**Values of volume per atom and formation energy for a set of crystals that contain niobium**

Here we turn to 7 crystals that contain niobium. Their volume per atom and formation energy, as listed in the table, come from calculations with PBEsol performed in VASP 6.6.1. A note on the mass column. No calculation is needed for it. It comes from the chemical formula alone.

| crystal | structure | volume per atom (Å³) | mean atomic mass (u) | formation energy (eV/atom) |
|---|---|---|---|---|
| TiNb2B6 | R-3m | 8.86 | 33 | -0.92 |
| Ta3Nb2VN6 | P321 | 10.97 | 72 | -1.34 |
| Nb3Cu4 | I4/mmm | 14.35 | 76 | 0.16 |
| HfNbSiC | P4/mmm | 14.60 | 78 | -0.14 |
| Nb8Cr | I4/mmm | 16.79 | 88 | 0.04 |
| NbAlCoIr | P4mm | 13.51 | 93 | -0.58 |
| TaNbSe5 | Amm2 | 27.53 | 96 | -0.38 |

Start with the extremes. TaNbSe5 has the largest volume per atom in the table, at 27.53 Å³. TiNb2B6 has the smallest, at 8.86 Å³. Now compare mean atomic mass and volume per atom. Crystals with a higher mean atomic mass mostly have a larger volume per atom as well. This is a tendency, not a strict rule. Not every pair follows the trend. For NbAlCoIr the mean atomic mass is 93 u and the volume per atom is 13.51 Å³. For HfNbSiC they are 78 u and 14.60 Å³. So NbAlCoIr has the higher mean atomic mass, but its volume per atom is smaller.